Calculated values of Poisson's ratio and minimum optical phonon frequency are given for 12 crystals of space group R-3m. All calculations were carried out in SevenNet at the SevenNet-0 level.

<table>
<tr><th>crystal</th><th>Poisson's ratio</th><th>min. optical phonon at Γ (cm⁻¹)</th></tr>
<tr><td>CoCu</td><td>0.350</td><td>109</td></tr>
<tr><td>Mg4ZnO5</td><td>0.261</td><td>101</td></tr>
<tr><td>InFe2Co4Ge</td><td>0.403</td><td>89</td></tr>
<tr><td>Cu3Ir</td><td>0.380</td><td>57</td></tr>
<tr><td>BaZrN2</td><td>0.271</td><td>62</td></tr>
<tr><td>ScHgF4</td><td>0.425</td><td>51</td></tr>
<tr><td>Al4Co</td><td>0.397</td><td>54</td></tr>
<tr><td>Al4Ni2IrRu</td><td>0.406</td><td>84</td></tr>
<tr><td>CuPtO2</td><td>0.346</td><td>101</td></tr>
<tr><td>AlAu</td><td>0.435</td><td>146</td></tr>
<tr><td>Ti3Mo2</td><td>0.418</td><td>82</td></tr>
<tr><td>CuAsTe2</td><td>0.351</td><td>−63</td></tr>
</table>

The Poisson's ratio ranges from 0.261 for Mg4ZnO5 to 0.435 for AlAu. The minimum optical phonon frequency and the Poisson's ratio appear to be unrelated for the crystals listed here. A mean Poisson's ratio of 0.413 is obtained for the 3 crystals that contain aluminium, compared with 0.356 for the others. A negative value in the frequency column is to be read as an imaginary frequency. It follows that the structure is not stable in this form.